We run PySCF 2.15.1 with LDA on 6 crystals with the cubic perovskite structure and report their calculated effective electron mass and band gap in the table. The structures come from a prior relaxation with PBEsol. The formula alone fixes the mean atomic mass, so the calculations do not affect it.

```
crystal,mean atomic mass (u),electron mass (mₑ),band gap (eV)
SrTiO3,36.7,0.52,1.734
CaHfO3,53.3,0.47,3.469
CsBaI3,130.2,0.34,3.135
CsSrI3,120.2,0.30,3.285
CsPbBr3,116.0,0.20,1.498
TlPbI3,158.5,0.13,0.993
```

Of all entries, SrTiO3 has the largest effective electron mass, at 0.52 mₑ, and TlPbI3 has the smallest, at 0.13 mₑ. Where the effective electron mass is larger, the mean atomic mass is usually lower. CsBaI3 and CsPbBr3 run against this tendency: CsBaI3 has the larger effective electron mass of the two (0.34 mₑ against 0.20 mₑ), yet its mean atomic mass, 130.2 u, is higher than that of CsPbBr3, 116.0 u. For the 3 crystals that contain iodine, the mean effective electron mass is 0.26 mₑ, while the remaining crystals average 0.40 mₑ.